This table records the maximum shift of a host atom, outward shift of the neighbours, defect formation energy and maximum gap near the Fermi level calculated for 8 phosphorus vacancies. VASP 6.6.1 was used with r2SCAN throughout.

| crystal | crystal structure | defect | max. shift of a host atom (Å) | mean outward shift of neighbours (Å) | defect formation energy (eV) | max. gap near the Fermi level (eV) |
|---|---|---|---|---|---|---|
| B6AsP5 | Cm | P vacancy (site 4 of 5), cell of 35 atoms | 0.176 | 0.141 | 5.95 | 0.340 |
| Al4InAs2P3 | R3m | P vacancy (next to 3 Al and 1 In), cell of 29 atoms | 0.728 | -0.163 | 4.21 | 0.356 |
| Al2Ga3InP6 | Pmm2 | P vacancy (site 6 of 6), cell of 23 atoms | 0.744 | -0.120 | 3.91 | 0.550 |
| Al2In3AsP4 | Cm | P vacancy (site 2 of 4), cell of 29 atoms | 0.533 | -0.255 | 3.21 | 0.524 |
| InP | zinc blende | P vacancy, cell of 31 atoms | 0.220 | -0.220 | 3.18 | 1.042 |
| Ga3In3AsP5 | P3m1 | P vacancy (site 4 of 5), cell of 35 atoms | 0.374 | -0.239 | 2.81 | 0.470 |
| CuP2 | P2_1/c | P vacancy (4-fold site), cell of 23 atoms | 0.492 | 0.034 | 2.57 | 0.580 |
| AlP | Pa-3 | P vacancy, cell of 31 atoms | 0.523 | -0.098 | 2.55 | 0.817 |

No crystal in the table had a maximum shift of a host atom above that of the P vacancy in Al2Ga3InP6, which was 0.744 Å, or below that of the P vacancy in B6AsP5, which was 0.176 Å. Sorting the crystals by maximum shift of a host atom did not bring the outward shifts of the neighbours into any clear order. Splitting the table into the 4 crystals that contain aluminium and the rest gave mean maximum shifts of a host atom of 0.632 Å and 0.316 Å. All defects were taken as neutral, with energies referred to atoms exchanged with the pure elements.